### Crystals that contain selenium: effective hole mass, band gap, volume per atom and effective electron mass

This entry lists 11 crystals that contain selenium together with their effective hole mass, band gap, volume per atom and effective electron mass, which I obtained from rev-vdW-DF2 calculations in VASP.

```
crystal              hole mass (mₑ)  band gap (eV)  volume per atom (Å³)  electron mass (mₑ)
WMo2Se2S4 (P3m1)               0.95           0.57                18.700                 0.7
Ga7InSe8 (Cm)                  0.17           0.53                25.482                 0.1
Mg2TeSe (R3m)                  0.44           1.68                29.995                 0.2
Hg4SeS3 (Pm)                   0.72           0.99                25.479                 0.4
Bi3Sb3Te3Se4S2 (P1)            0.25           0.48                29.289                 0.1
SiSe2 (Ibam)                   1.22           1.42                27.657                 0.6
Ge2Bi2Se5 (P-3m1)              0.15           0.30                26.112                 0.1
Sn2Se3S (Pc)                   1.06           0.47                25.486                 0.3
Ge4Sn4Te2Se5S (Pm)             0.40           0.56                26.328                 0.3
Ga2SeS (Imm2)                  0.30           1.06                23.380                 0.1
Mo2Se3S (Imm2)                 0.94           0.76                19.842                 0.6
```

SiSe2 has the largest effective hole mass in the table, 1.22 mₑ, and Ge2Bi2Se5 the smallest, 0.15 mₑ. Where the effective electron mass is larger, the effective hole mass tends to be larger too, with some exceptions. Mo2Se3S does not fit this: its effective electron mass is larger than that of Sn2Se3S (0.6 mₑ against 0.3 mₑ), yet its effective hole mass is smaller (0.94 mₑ against 1.06 mₑ).